**The minimum direct gap, effective electron mass and effective hole mass of crystals of two elements**

This table collects 7 crystals of two elements together with their minimum direct gap, effective electron mass and effective hole mass. The values come from calculations with RPBE, run in GPAW. The crystal structures themselves come from an earlier relaxation with PBEsol, a separate method. You do not need a calculation for the mean atomic mass: it comes straight from the formula.

\begin{tabular}{lrrrrr}
\hline
crystal & structure & minimum direct gap (eV) & mean atomic mass (u) & electron mass (mₑ) & hole mass (mₑ) \\
\hline
Cu2O & Pn-3m & 0.592 & 48 & 0.9 & 0.4 \\
Si3N4 & P31c & 4.829 & 20 & 0.7 & 1.4 \\
Rb2Se3 & Cmc2\_1 & 0.953 & 82 & 0.5 & 1.5 \\
SiO2 & rutile & 5.184 & 20 & 0.4 & 1.2 \\
MgS & rock salt & 3.924 & 28 & 0.4 & 0.5 \\
Ga2Se3 & P6\_122 & 1.332 & 75 & 0.1 & 0.6 \\
CdS & zinc blende & 1.331 & 72 & 0.1 & 0.3 \\
\hline
\end{tabular}

Of all the crystals in the table, SiO2 has the largest minimum direct gap, 5.184 eV, and Cu2O has the smallest, 0.592 eV. There is a tendency here: a higher mean atomic mass usually goes along with a smaller minimum direct gap. Ga2Se3 and Cu2O go against this. With 75 u, Ga2Se3 has the higher mean atomic mass (for Cu2O it is 48 u), but the minimum direct gap of Ga2Se3, 1.332 eV, is larger than that of Cu2O, 0.592 eV.